We calculated the volume per atom, density and formation energy of 12 crystals of space group Fm-3m that contain palladium with PET-OMat-S, running UPET 0.3.1, and the values are set out in the table below.

```
crystal  volume per atom (Å³)  density (g/cm³)  formation energy (eV/atom)
Co3Pd                   12.32            9.547                      0.1830
Ni3Pd                   12.08            9.708                      0.1149
Fe3Pd                   12.94            8.788                      0.0874
MnFePd6                 14.87           10.459                     -0.1826
Pd7W                    15.21           12.678                     -0.0187
AlPd7                   15.07           10.629                     -0.3212
InPd6Sn                 16.46           10.995                     -0.4874
PdPt3                   15.65           18.352                      0.0483
Au7Pd                   17.57           17.547                     -0.0536
Cu7Pd                   12.34            9.275                     -0.0465
Cu6PdPt                 12.80           11.072                     -0.1316
Pd7Sb                   15.89           11.319                     -0.2402
```

Of all the crystals listed, Au7Pd had the largest volume per atom and Ni3Pd the smallest. The density and the volume per atom went largely together: a higher density usually came with a larger volume per atom. One exception was Ni3Pd: its density was higher than that of Fe3Pd (9.708 g/cm³ against 8.788 g/cm³), yet its volume per atom, 12.08 Å³, was smaller than the 12.94 Å³ of Fe3Pd. Density equals mean atomic mass over volume per atom. When the mass was taken in u and the volume in Å³, a factor of 1.6605 converted the result to g/cm³.